**Table of Debye temperature, Young's modulus, longitudinal speed of sound and formation energy for crystals that contain tin**

We calculated the Debye temperature, Young's modulus, longitudinal speed of sound and formation energy of 14 crystals that contain tin with SevenNet-l3i5, using SevenNet, and collected the results in this table.

```
crystal      structure  elastic Debye temperature (K)  Young's modulus (GPa)  longitudinal speed of sound (km/s)  formation energy (eV/atom)
CaSnPb2         P4/mmm                            106                   21.2                               2.435                       −0.33
SnSiO4          C222_1                            271                   29.5                               2.989                       −2.04
CuAg2PtSn2        Immm                            133                   32.3                               2.999                       −0.08
ZrHf4SnO12        I222                            193                   32.4                               4.349                       −2.92
Sr4Li4Al3Sn       P3m1                            232                   32.6                               3.783                       −0.18
GeSn              Pmma                            177                   39.3                               3.636                        0.03
GeSn          wurtzite                            190                   45.3                               3.781                        0.01
Mg2Sn2SeS3          Cm                            247                   47.3                               3.684                       −0.83
NiCu4Au3Sn4       Amm2                            173                   53.8                               3.409                       −0.08
Ca6SiSnO2        Fm-3m                            395                   89.2                               5.857                       −1.55
Mg2SiSnO6           Cm                            473                  110.0                               5.963                       −2.28
Mn3Ni3Sn2         Amm2                            308                  115.4                               4.681                       −0.06
BaCaSn2O6       P4/mmm                            503                  204.5                               6.453                       −2.12
Hf2SiSnO8         Immm                            528                  253.4                               6.627                       −2.75
```

The Young's modulus ranges from 21.2 GPa for CaSnPb2 up to 253.4 GPa for Hf2SiSnO8. In most cases, the crystals with a higher longitudinal speed of sound also show a higher Young's modulus. Compare ZrHf4SnO12 with NiCu4Au3Sn4. Although the longitudinal speed of sound of ZrHf4SnO12 is higher (4.349 km/s against 3.409 km/s), its Young's modulus is lower, at 32.4 GPa against 53.8 GPa. The 6 crystals that contain oxygen have a mean Young's modulus of 119.8 GPa, the others one of 48.4 GPa.